Table of densities of states near the Fermi level for crystals that contain tungsten

This table contains densities of states near the Fermi level of 6 crystals that contain tungsten, computed at the revPBE level with SIESTA 5.4.2. All structures had previously been relaxed using LDA. The mean atomic mass is not a calculated result. It follows directly from the chemical formula.

```
crystal  structure  DOS within 0.2 eV of the Fermi level (states/eV per atom)  mean atomic mass (u)
NbWCN       Pmn2_1                                                       0.13                  75.7
HfWCN       Pmn2_1                                                       0.65                  97.1
RuWCN       Pmn2_1                                                       0.40                  77.7
TaWCN       Pmn2_1                                                       0.09                  97.7
ZrWSiN         R3m                                                       0.61                  79.3
VWCN        Pmn2_1                                                       0.14                  65.2
```

The density of states near the Fermi level ranges from 0.09 states/eV per atom for TaWCN to 0.65 states/eV per atom for HfWCN. The mean atomic mass and the density of states near the Fermi level do not appear to be related in any clear way here. A similar mean atomic mass, 97.1 u for HfWCN and 97.7 u for TaWCN, is accompanied by a clearly different density of states near the Fermi level: 0.65 states/eV per atom and 0.09 states/eV per atom respectively. The density of states near the Fermi level decreases steadily down the group in the series VWCN 0.14 states/eV per atom, NbWCN 0.13 states/eV per atom, TaWCN 0.09 states/eV per atom, in which only one element is varied.